Computed work function and mean nearest-neighbour distance for a set of films that contain silver

For 10 films that contain silver, the work function and mean nearest-neighbour distance were calculated with r2SCAN, using the unnamed plane-wave code. The table collects the results.

```
crystal	crystal structure	film	work function (eV)	mean nearest-neighbour distance (Å)
Al3Cu3Ag(11-20)	R3m	6.9 Å	4.2	2.5509
Ag8Au(110)	I4/mmm	6.1 Å	4.2	2.8657
In8Ag3Au(111)	Pm-3m	7.6 Å	4.0	2.8246
AlAg8(001)	I4/mmm	8.1 Å	4.3	2.8107
Al5Ag(001)	P2/m	13.9 Å	4.1	2.8157
Y4InAgHg2(11-20)	R-3m	10.3 Å	3.6	3.1181
InCu4Ag2Sn(100)	–	9 Å, In at the surface	4.6	2.6572
In2Ag(101)	I4/mcm	8.9 Å	4.1	2.8694
Ga2AgAsSe2(100)	I-4m2	10.0 Å	4.5	2.4473
In2Ag3(001)	–	10 Å, In at the surface	4.2	2.8674
```

The largest work function belongs to InCu4Ag2Sn(100) (4.6 eV), the smallest work function to Y4InAgHg2(11-20) (3.6 eV). As a rule, though not without exceptions, a larger mean nearest-neighbour distance goes with a smaller work function in this table. In2Ag3(001) and Al5Ag(001) go against the tendency. With 2.8674 Å against 2.8157 Å, the mean nearest-neighbour distance of In2Ag3(001) is larger, while its work function, 4.2 eV, is larger than that of Al5Ag(001), 4.1 eV. Another exception: AlAg8(001) has a larger mean nearest-neighbour distance than Al3Cu3Ag(11-20) (2.8107 Å against 2.5509 Å), yet its work function is larger, 4.3 eV compared with 4.2 eV.